Each row is one of 7 crystals with the hcp structure, and the columns give its mean nearest-neighbour distance, density and lattice parameter c as calculated with PBEsol+SOC using VASP.

```
crystal,mean nearest-neighbour distance (Å),density (g/cm³),c (Å)
Pt,2.74,21.381,4.68
Ti,2.84,4.763,4.59
Zr,3.15,6.743,5.12
Ir,2.71,22.502,4.42
Ru,2.63,12.599,4.24
Sc,3.17,3.158,5.08
Ta,2.87,16.595,5.07
```

The largest lattice parameter c in the table belongs to Zr (5.12 Å), the smallest to Ru (4.24 Å). Compare the mean nearest-neighbour distance and lattice parameter c columns: a larger mean nearest-neighbour distance tends to go with a larger lattice parameter c. Not every pair follows this. For Ti and Pt the mean nearest-neighbour distance is 2.84 Å and 2.74 Å, and the lattice parameter c is 4.59 Å and 4.68 Å, so Ti has the larger mean nearest-neighbour distance but the smaller lattice parameter c.